### Density and volume per atom of crystals of space group R3m

For 15 crystals of space group R3m, the density and volume per atom were calculated with MACE-MPA-0 in MACE 0.3.16, and the results are collected in the table. The mean atomic mass in the table is not a result of the calculations but follows directly from the chemical formula.

| crystal | mean atomic mass (u) | density (g/cm³) | volume per atom (Å³) |
|---|---|---|---|
| Si3Ge2 | 46 | 3.5 | 21.5 |
| ZrNbCN | 53 | 7.4 | 11.8 |
| Mg3ScAlO6 | 22 | 3.0 | 12.0 |
| Li2ZnCdP2 | 42 | 4.0 | 17.5 |
| Ca3AsPO8 | 27 | 3.6 | 12.5 |
| AlGaBi2 | 129 | 6.5 | 32.8 |
| Al3Sb2As3P2 | 61 | 3.9 | 25.8 |
| ZrHfC2 | 73 | 7.6 | 16.1 |
| Cd5SeS4 | 77 | 4.7 | 27.1 |
| Nb2Co7Mo4 | 76 | 9.6 | 13.0 |
| Ga3InN4 | 48 | 6.2 | 12.7 |
| CrTlS2 | 80 | 5.8 | 22.8 |
| SiSn2C | 69 | 5.4 | 21.1 |
| HfTaVC2 | 87 | 11.5 | 12.6 |
| TiTaCo8Cu2 | 69 | 9.5 | 12.1 |

As a rule, the crystals with the higher mean atomic mass are also those whose density is higher. Cd5SeS4 and ZrNbCN go against this tendency. The mean atomic mass of Cd5SeS4 is higher (77 u against 53 u), while its density is lower: 4.7 g/cm³ against 7.4 g/cm³. Density equals the mean atomic mass divided by the volume per atom. For Cd5SeS4 the volume per atom is 27.1 Å³, against 11.8 Å³ for ZrNbCN, and this explains why Cd5SeS4 is the less dense crystal despite its heavier atoms. Of the crystals in the table, HfTaVC2 has the highest density at 11.5 g/cm³, and Mg3ScAlO6 has the lowest, at 3.0 g/cm³.